For 8 crystals that contain germanium, the densities of states at the Fermi level listed here were obtained from calculations with PBEsol, carried out in FLEUR. Structural relaxation preceded these calculations and was carried out with PBE. The column of mean atomic mass is derived from the chemical formulae rather than from the calculations.

```
crystal           mean atomic mass (u)  DOS at the Fermi level (states/eV per atom)
TaSiGe (I4mm)                    93.89                                         0.28
Ge7C (P-43m)                     65.05                                         0.12
TiGe2 (Immm)                     64.38                                         0.60
SiGe2Pb (P3m1)                   95.14                                         0.23
VSiGe (I4mm)                     50.55                                         0.43
NiPtGe2 (Pmn2_1)                 99.76                                         0.32
WSiGe (I4mm)                     94.85                                         0.15
MoSiGe (I4mm)                    65.55                                         0.11
```

The values of the mean atomic mass and those of the density of states at the Fermi level vary independently of one another, as far as this table shows. The density of states at the Fermi level ranges from 0.11 states/eV per atom for MoSiGe to 0.60 states/eV per atom for TiGe2. The density of states at the Fermi level of Ge7C is 0.12 states/eV per atom, that of TiGe2 is 0.60 states/eV per atom, even though the two crystals hardly differ in mean atomic mass (65.05 u and 64.38 u).